### The defect formation energy, maximum shift of a host atom and outward shift of the neighbours of cadmium vacancies in crystals that contain oxygen from calculation

The following table reports calculated values of the defect formation energy, maximum shift of a host atom and outward shift of the neighbours for 12 cadmium vacancies in crystals that contain oxygen, obtained at the PBEsol level in the unnamed code.

| crystal | crystal structure | defect | defect formation energy (eV) | max. shift of a host atom (Å) | mean outward shift of neighbours (Å) |
|---|---|---|---|---|---|
| ZnCdSn2O6 | R3 | Cd vacancy, cell of 39 atoms | 5.7 | 0.205 | 0.1 |
| Al2Cd3SnO8 | Cm | Cd vacancy (site 2 of 3), cell of 27 atoms | 5.2 | 0.112 | 0.1 |
| CaCdSi2O6 | C2/c | Cd vacancy, cell of 39 atoms | 5.6 | 0.403 | 0.1 |
| ScInCdO4 | R3m | Cd vacancy, cell of 48 atoms | 5.5 | 0.100 | 0.1 |
| CdSiSnO5 | C2/c | Cd vacancy, cell of 47 atoms | 5.6 | 0.268 | 0.1 |
| Zn2CdO3 | Cmc2_1 | Cd vacancy, cell of 23 atoms | 4.5 | 0.366 | 0.1 |
| Mg2ZnCdO4 | P3m1 | Cd vacancy, cell of 31 atoms | 4.9 | 0.500 | 0.1 |
| Zn2Cd3O5 | R-3m | Cd vacancy (site 1 of 2), cell of 29 atoms | 3.4 | 0.165 | 0.2 |
| HfCdO3 | R3c | Cd vacancy, cell of 69 atoms | 5.0 | 0.182 | 0.2 |
| CdBiBrO2 | P2_1/m | Cd vacancy, cell of 29 atoms | 4.7 | 0.842 | 0.2 |
| Li4Cd2SiGeO8 | Pm | Cd vacancy (site 1 of 2), cell of 31 atoms | 5.3 | 0.435 | 0.2 |
| CdHClO | P6_3mc | Cd vacancy, cell of 31 atoms | 5.8 | 0.429 | 0.3 |

The Cd vacancy in Zn2Cd3O5 has the lowest defect formation energy in the table, 3.4 eV, whereas that of the Cd vacancy in CdHClO, 5.8 eV, is the highest. Within this table, the defect formation energy and the outward shift of the neighbours show no clear relation to each other. Averaged over the 4 crystals that contain zinc, the defect formation energy is 4.6 eV, while the other crystals average 5.3 eV. All defects considered here are neutral, with energies given for atoms exchanged with the pure elements.